Below are the formation energy and minimum direct gap of 14 crystals that contain germanium, as calculated using LDA in CP2K.

```
crystal       structure  formation energy (eV/atom)  minimum direct gap (eV)
Ga2Ge2O5          P-3m1                     −1.3889                      0.9
Ge2Sb4Te7Se          Cm                     −0.1022                      0.2
SiGe15             P3m1                      0.0112                      0.2
Si11Ge               Cm                      0.0173                      0.6
Ge3N4              P31c                     −0.4699                      2.9
GeAsSe             Pnna                     −0.1265                      1.3
Rb2Ge2Br3Cl3      P-4m2                     −1.4290                      0.2
SiGe5N8              Pm                     −0.6353                      3.1
GeSnS2               Pm                     −0.4250                      0.6
SiGe2             P-3m1                      0.0107                      0.9
Si4Ge5Sn            I-4                      0.0351                      1.2
SiGe5             I-4m2                      0.0077                      0.5
Ge2Bi2Te5           R3m                     −0.1161                      0.3
Si9Ge               I-4                      0.0031                      1.2
```

No clear trend links minimum direct gap with formation energy across these crystals.